### Table of maximum gap near the Fermi level and change in volume per atom for point defects in crystals that contain boron

Below are 8 point defects in crystals that contain boron with their maximum gap near the Fermi level and change in volume per atom, each calculated with PBE using VASP 6.6.1.

| crystal | crystal structure | defect | max. gap near the Fermi level (eV) | change in volume (%) |
|---|---|---|---|---|
| CaSnB2O6 | R-3 | Al-doped, cell of 40 atoms | 3.78 | -2.035 |
| BAs | I-4m2 | 25% C, −0.8% biaxial strain in the (001) plane | 0.65 | -1.027 |
| RbNa2BO3 | Pmmn | Ge-doped, cell of 28 atoms | 1.71 | 6.155 |
| AlB3N4 | P-4m2 | 8.33% Hg | 2.31 | 8.654 |
| AlGaInBP4 | Pm | Cd-doped, cell of 32 atoms | 0.28 | -0.793 |
| GaB2P3 | I-4m2 | S-doped, cell of 30 atoms | 0.48 | -0.038 |
| Ag3BO3 | R-3c | Hg-doped, cell of 28 atoms | 0.87 | 1.371 |
| B6P | R-3m | Si-doped, cell of 28 atoms | 1.92 | 4.159 |

In these crystals, the change in volume per atom does not follow the maximum gap near the Fermi level in any clear way. At 3.78 eV, the maximum gap near the Fermi level of Al-doped CaSnB2O6 is the largest in the table. The smallest maximum gap near the Fermi level belongs to Cd-doped AlGaInBP4, with 0.28 eV.